The values in the table are the formation energy, density and mean nearest-neighbour distance of 16 crystals of two elements, each calculated with rVV10 in Quantum ESPRESSO.

| crystal | formation energy (eV/atom) | density (g/cm³) | mean nearest-neighbour distance (Å) |
|---|---|---|---|
| W7Mo (Im-3m) | −0.01 | 17.59 | 2.767 |
| AlW3 (Pm-3n) | −0.05 | 15.18 | 2.585 |
| NbAs (I4_1md) | −0.56 | 7.64 | 2.657 |
| InN (zinc blende) | 0.03 | 6.53 | 2.200 |
| Y4Te3 (R-3m) | −1.05 | 5.62 | 3.090 |
| V3Al (Pm-3n) | −0.14 | 5.35 | 2.478 |
| PdS2 (Pbca) | −0.38 | 4.79 | 2.204 |
| SiSe2 (CdI2 type) | −0.24 | 4.62 | 2.514 |
| Al2Cu (CdI2 type) | −0.10 | 4.40 | 2.591 |
| CdCl2 (R-3m) | −1.28 | 4.06 | 2.678 |
| BAs (Fmm2) | 0.41 | 3.66 | 1.967 |
| SiSe2 (C222_1) | −0.24 | 3.59 | 2.324 |
| AlN (P-6m2) | −1.12 | 2.63 | 1.824 |
| SiP (C2/m) | −0.14 | 2.34 | 2.298 |
| BN (P-6m2) | −1.34 | 2.27 | 1.455 |
| BP (Fmm2) | −0.07 | 2.04 | 1.861 |

At one end of the range was Y4Te3, with a mean nearest-neighbour distance of 3.090 Å. At the other was BN, with 1.455 Å. Where the density was higher, the mean nearest-neighbour distance was usually larger too. Not every pair followed this tendency. InN had the higher density (6.53 g/cm³ against 4.06 g/cm³ for CdCl2), yet its mean nearest-neighbour distance was smaller: 2.200 Å against 2.678 Å.